The table lists 9 crystals of space group Pmmm with their shear modulus and formation energy. All values were calculated with SevenNet-l3i5 in SevenNet.

```
crystal        shear modulus (GPa)  formation energy (eV/atom)
CoNiPt2                       91.3                      -0.116
Y4AlInN6                      79.9                      -1.179
SiGePb2O8                     73.7                      -1.309
MnFeCo2Ni2Pd2                 69.7                       0.026
Al7Co4Pt                      64.4                      -0.489
Al4CoNi2Rh                    50.1                      -0.756
TiTaAl2                       30.9                      -0.353
Cu3Pd3Si2                     29.5                      -0.299
Zn4Cu2AuPt                    23.5                      -0.248
```

The data give no clear trend between the formation energy and the shear modulus.